All entries in the table below, the work function, mean nearest-neighbour distance and surface energy of 16 films that contain tin, are results of calculations with LDA performed in VASP.

| crystal | crystal structure | film | work function (eV) | mean nearest-neighbour distance (Å) | surface energy (J/m²) |
|---|---|---|---|---|---|
| AuSn2(111) | fluorite | 11.5 Å | 4.31 | 2.838 | 0.5 |
| Mg3Sn(0001) | P6_3/mmc | 7.7 Å | 3.77 | 3.093 | 0.6 |
| ZnSnSb2(110) | I-42d | 8.8 Å | 4.66 | 2.642 | 0.6 |
| Li2AgSn(110) | Heusler | 4.5 Å | 3.64 | 2.761 | 0.6 |
| MgSn(100) | Pmmn | 10.6 Å | 3.98 | 2.904 | 0.6 |
| PtSn2(111) | fluorite | 11.3 Å | 4.38 | 2.734 | 0.7 |
| LiAuSn2(10-10) | P-3m1 | 14.9 Å | 4.05 | 2.650 | 0.8 |
| AgAuSn2(10-10) | P-3m1 | 7.4 Å | 4.44 | 2.733 | 0.8 |
| MoSnO4(100) | Cmmm | 9.9 Å | 4.67 | 1.983 | 0.9 |
| In2CuIrSn2(11-20) | R-3m | 9.0 Å | 4.59 | 2.658 | 1.0 |
| CuSn(10-10) | NiAs type | 14.1 Å | 4.60 | 2.541 | 1.1 |
| CuPtSn2(10-10) | P-3m1 | 14.1 Å | 4.60 | 2.611 | 1.1 |
| Si2Sn(110) | I4_1/amd | 8.7 Å | 4.84 | 2.477 | 1.2 |
| CoSn(10-10) | P6/mmm | 10.5 Å | 4.61 | 2.516 | 1.8 |
| Ni3Sn(0001) | P6_3/mmc | 6.3 Å | 5.02 | 2.500 | 1.8 |
| ZrHfNi2Sn2(11-20) | R3m | 6.4 Å | 4.51 | 2.536 | 2.2 |

In this set, no crystal exceeds Ni3Sn(0001) in work function (5.02 eV), and none falls below Li2AgSn(110) (3.64 eV). On the whole, the mean nearest-neighbour distance is smaller in crystals whose work function is larger, although not in every case. Compare ZnSnSb2(110) with ZrHfNi2Sn2(11-20). Although ZnSnSb2(110) has the larger work function (4.66 eV versus 4.51 eV), its mean nearest-neighbour distance of 2.642 Å is larger than that of ZrHfNi2Sn2(11-20), which is 2.536 Å. Likewise, MgSn(100) and Li2AgSn(110) do not follow the general pattern: the work function is larger for MgSn(100) (3.98 eV) than for Li2AgSn(110) (3.64 eV), while the mean nearest-neighbour distance is larger for MgSn(100) (2.904 Å) than for Li2AgSn(110) (2.761 Å). ZnSnSb2(110) and MoSnO4(100) have almost equal work function, 4.66 eV and 4.67 eV, yet their mean nearest-neighbour distance is quite different: 2.642 Å for the first and 1.983 Å for the second.